**Gallium-doped crystals: distance to the site's neighbours and density of states near the Fermi level**

The table lists the distance to the site's neighbours and density of states near the Fermi level of 11 gallium-doped crystals. All values were calculated with r2SCAN in VASP.

```
crystal   crystal structure                      defect  mean distance to neighbours (Å)  DOS within 0.4 eV of the Fermi level (states/eV per atom)
Si3Ge4C                P3m1  Ga-doped, cell of 32 atoms                           2.3293                                                       0.10
SiGeSn                 P3m1  Ga-doped, cell of 24 atoms                           2.4214                                                       0.11
CoNi2Si6             I4/mmm  Ga-doped, cell of 36 atoms                           2.3721                                                       0.16
Zn                      hcp  Ga-doped, cell of 36 atoms                           2.8175                                                       0.18
Al3Pt2                P-3m1  Ga-doped, cell of 45 atoms                           2.5917                                                       0.18
Co2NiSi6              P-3m1  Ga-doped, cell of 36 atoms                           2.3815                                                       0.27
InAgSe2                R-3m  Ga-doped, cell of 28 atoms                           2.6579                                                       0.28
Al12W                  Im-3  Ga-doped, cell of 26 atoms                           2.8180                                                       0.31
Al5Ag                  C2/m  Ga-doped, cell of 36 atoms                           2.8485                                                       0.33
NbPbO3     cubic perovskite  Ga-doped, cell of 40 atoms                           2.9006                                                       0.36
Mo3Ge                 Pm-3n  Ga-doped, cell of 32 atoms                           2.7629                                                       0.48
```

The distance to the site's neighbours of Ga-doped NbPbO3 is the largest in this set, at 2.9006 Å. At the other end, Ga-doped Si3Ge4C has a distance to the site's neighbours of 2.3293 Å. There is a tendency for distance to the site's neighbours and density of states near the Fermi level to move in the same direction. Crystals with a larger distance to the site's neighbours mostly show a higher density of states near the Fermi level. Ga-doped Zn and Ga-doped InAgSe2 run against this trend. Ga-doped Zn has the larger distance to the site's neighbours (2.8175 Å against 2.6579 Å). Yet its density of states near the Fermi level is lower, at 0.18 states/eV per atom against 0.28 states/eV per atom. The mean distance to the site's neighbours is 2.3761 Å for the 4 crystals that contain silicon. It is 2.7710 Å for all other crystals listed.